### Gap between filled and empty levels and outward shift of the neighbours for a set of point defects in crystals that contain yttrium

Shown below are 9 point defects in crystals that contain yttrium with their gap between filled and empty levels and outward shift of the neighbours. All values were calculated with PBEsol using the unnamed plane-wave code.

| crystal | crystal structure | defect | gap between filled and empty levels (eV) | mean outward shift of neighbours (Å) |
|---|---|---|---|---|
| YGaO3 | R32 | Ga-on-Y antisite, cell of 40 atoms | 2.9 | −0.18 |
| YAlIn2O6 | R3 | O vacancy (site 2 of 2), cell of 39 atoms | 1.8 | 0.02 |
| Y6ScGaN8 | C2/m | Ga-on-Y antisite (site 3 of 3), cell of 32 atoms | 0.6 | −0.07 |
| YPtBi | half-Heusler | Pt-on-Y antisite, cell of 24 atoms | 0.0 | −0.08 |
| YPdBi | half-Heusler | Bi vacancy, cell of 23 atoms | 0.0 | 0.08 |
| YNbO4 | P2/c | Nb vacancy, cell of 23 atoms | 0.0 | 0.24 |
| Y2Ti2O7 | Fd-3m | Ti vacancy, cell of 43 atoms | 0.0 | 0.19 |
| YSc2Ga2N5 | R-3m | N vacancy (next to 3 Ga and 3 Sc), cell of 29 atoms | 0.0 | 0.07 |
| BaY2O4 | spinel | Ba vacancy, cell of 27 atoms | 0.0 | 0.09 |

There is a tendency for the outward shift of the neighbours to be smaller where the gap between filled and empty levels is larger. One counterexample is the O vacancy in YAlIn2O6, whose gap between filled and empty levels of 1.8 eV is larger than that of the Pt-on-Y antisite in YPtBi (0.0 eV), although its outward shift of the neighbours, 0.02 Å, is larger than the −0.08 Å of the Pt-on-Y antisite in YPtBi. The 3 crystals that contain gallium have a mean outward shift of the neighbours of −0.06 Å, compared with 0.09 Å for the others. The largest outward shift of the neighbours in the table belongs to the Nb vacancy in YNbO4 (0.24 Å), the smallest to the Ga-on-Y antisite in YGaO3 (−0.18 Å).